Calculated effective hole mass and band gap of crystals that contain oxygen

The values in the table are not measured but calculated: effective hole mass and band gap for 9 crystals that contain oxygen, obtained with vdW-DF in SIESTA 5.4.2. These calculations start from structures that had already been relaxed with PBEsol.

| crystal | hole mass (mₑ) | band gap (eV) |
|---|---|---|
| BaSrZr2O6 (Fm-3m) | 1.252 | 3.3 |
| Sr5Ta2Nb2O15 (P-3m1) | 1.465 | 3.2 |
| NaLiTa2O6 (R3) | 2.721 | 3.3 |
| Li2TaVO6 (R3) | 1.983 | 2.4 |
| BaZrAl2O6 (R32) | 1.066 | 3.1 |
| Li2TaNbO6 (R3) | 2.071 | 3.5 |
| ZrHf2Ti2O10 (R3m) | 0.776 | 1.9 |
| Zn4CdO5 (Cm) | 0.392 | 0.7 |
| Ba5Ta2Nb2O15 (P-3m1) | 1.496 | 3.2 |

In this set, no crystal has a band gap above that of Li2TaNbO6 (3.5 eV), and none has one below that of Zn4CdO5 (0.7 eV). If we order the crystals by effective hole mass, the band gap mostly increases along the list as well. A case that runs against it is Li2TaVO6, whose effective hole mass of 1.983 mₑ exceeds the 1.252 mₑ of BaSrZr2O6, while its band gap of 2.4 eV is smaller than the value for BaSrZr2O6, 3.3 eV. The 5 crystals that contain tantalum have a mean band gap of 3.1 eV. The others have a mean of 2.2 eV.